### The maximum atomic spin moment and maximum gap near the Fermi level of point defects in crystals that contain oxygen as calculated

Calculations with vdW-DF2 in SIESTA supply the maximum atomic spin moment and maximum gap near the Fermi level of 16 point defects in crystals that contain oxygen, and the table collects the results. It should be kept in mind that the geometries come from a prior relaxation with r2SCAN.

```
crystal    crystal structure                            defect  max. spin moment of an atom (μB)  max. gap near the Fermi level (eV)
InHO2                 Pmn2_1  F interstitial, cell of 33 atoms                               0.3                               1.270
MoO2                fluorite         F-doped, cell of 48 atoms                               1.6                               0.269
LiLa2FeO6                R-3  O interstitial, cell of 41 atoms                               2.3                               0.626
SiGe3O8                   C2                          16.7% Bi                               0.3                               2.763
MgCdSn2O6                 R3         V-doped, cell of 40 atoms                               0.9                               1.857
TaNbO5                    Pm         N-doped, cell of 28 atoms                               0.8                               0.795
MoO3                  P2_1/c        Lu-doped, cell of 32 atoms                               0.8                               0.918
Rb3NbO8                I-42m         P-doped, cell of 24 atoms                               0.7                               1.020
Ba2ZrTiO6              Fm-3m         N-doped, cell of 40 atoms                               0.7                               1.524
NiMoO4                  P2/c         F-doped, cell of 24 atoms                               1.4                               0.315
MgScGaO4                Imma      Mg vacancy, cell of 27 atoms                               0.5                               2.574
YScSiO5                   C2  Y interstitial, cell of 33 atoms                               0.5                               3.683
Mg5ZnO6                 C2/m         N-doped, cell of 24 atoms                               0.5                               2.971
NbInO4                  P2/c        Cd-doped, cell of 24 atoms                               0.1                               3.148
LaNbO4                I4_1/a        Re-doped, cell of 48 atoms                               1.2                               2.509
In2Si2O7                C2/m        Zn-doped, cell of 33 atoms                               0.2                               2.968
```

The Y interstitial in YScSiO5 stands out with a maximum gap near the Fermi level of 3.683 eV, the largest in the table, while the maximum gap near the Fermi level of F-doped MoO2, at 0.269 eV, is the smallest. If we order the crystals by maximum atomic spin moment, we see that those with a larger maximum atomic spin moment mostly have a smaller maximum gap near the Fermi level, though not in every case. A counterexample is provided by Re-doped LaNbO4, whose maximum atomic spin moment of 1.2 μB is larger than the 0.7 μB of P-doped Rb3NbO8, while its maximum gap near the Fermi level (2.509 eV) is nevertheless larger than the 1.020 eV of P-doped Rb3NbO8. Among the crystals in the table, 3 contain molybdenum. Their mean maximum gap near the Fermi level is 0.501 eV, whereas the mean for the others is 2.131 eV.